**A table of maximum atomic spin moment, change in volume per atom and gap between filled and empty levels for point defects in crystals that contain strontium**

To get a feel for how such data can be read, we start from a table of 10 point defects in crystals that contain strontium. Their maximum atomic spin moment, change in volume per atom and gap between filled and empty levels were calculated with r2SCAN in VASP 6.6.1.

```
crystal   crystal structure                      defect  max. spin moment of an atom (μB)  change in volume (%)  gap between filled and empty levels (eV)
SrSnO3                  R-3   V-doped, cell of 30 atoms                             0.987                 -2.03                                      0.92
SrMg2N2                P4mm                    8.33% Cu                             0.269                 -0.67                                      0.27
SrSe              rock salt  As-doped, cell of 32 atoms                             0.304                  0.27                                      0.00
Sr3P4                  Fdd2   S-doped, cell of 28 atoms                             0.184                  0.57                                      0.20
SrCl2              fluorite                    6.25% Se                             0.453                  1.38                                      0.00
Sr3AlO4F             I4/mcm  Ge-doped, cell of 36 atoms                             0.191                  1.74                                      0.38
BaSrO2                P-6m2   P-doped, cell of 36 atoms                             0.304                  4.16                                      1.08
SrLaAlO4               I4mm  Hg-doped, cell of 35 atoms                             0.230                  4.90                                      0.26
SrF2               fluorite   S-doped, cell of 24 atoms                             0.508                  6.12                                      0.00
SrCaO2                 R-3m  As-doped, cell of 28 atoms                             0.355                  6.22                                      0.37
```

If we separate the crystals that contain oxygen from the others, we find a mean gap between filled and empty levels of 0.60 eV for these 5 and 0.09 eV for the remaining ones. For these crystals, the gap between filled and empty levels varies without any clear link to the maximum atomic spin moment.